We calculated the volume per atom and net spin moment per atom for 8 crystals of space group C2, using PBE in the unnamed plane-wave code, and collected the results in the table that follows. Unlike the other columns, the mean atomic mass follows from the formula alone.

```json
[
  {"crystal": "V2MnFeO7", "volume per atom (Å³)": 12.43, "net moment per atom (μB)": 0.82, "mean atomic mass (u)": 30},
  {"crystal": "CoNiCuRh", "volume per atom (Å³)": 12.16, "net moment per atom (μB)": 0.82, "mean atomic mass (u)": 71},
  {"crystal": "Co3RuN", "volume per atom (Å³)": 11.06, "net moment per atom (μB)": 0.75, "mean atomic mass (u)": 58},
  {"crystal": "V2MnNiO7", "volume per atom (Å³)": 12.25, "net moment per atom (μB)": 0.64, "mean atomic mass (u)": 30},
  {"crystal": "V2MnCdO7", "volume per atom (Å³)": 13.62, "net moment per atom (μB)": 0.45, "mean atomic mass (u)": 35},
  {"crystal": "V2In2S3O3", "volume per atom (Å³)": 17.05, "net moment per atom (μB)": 0.39, "mean atomic mass (u)": 48},
  {"crystal": "V2MnCuO7", "volume per atom (Å³)": 12.82, "net moment per atom (μB)": 0.36, "mean atomic mass (u)": 30},
  {"crystal": "V5O12", "volume per atom (Å³)": 14.49, "net moment per atom (μB)": 0.06, "mean atomic mass (u)": 26}
]
```

Looking across the table, a larger volume per atom tends to come with a smaller net spin moment per atom. The tendency does not hold for every pair. V2MnFeO7 has the larger volume per atom (12.43 Å³ against 11.06 Å³ for Co3RuN), yet its net spin moment per atom of 0.82 μB is larger than that of Co3RuN, at 0.75 μB.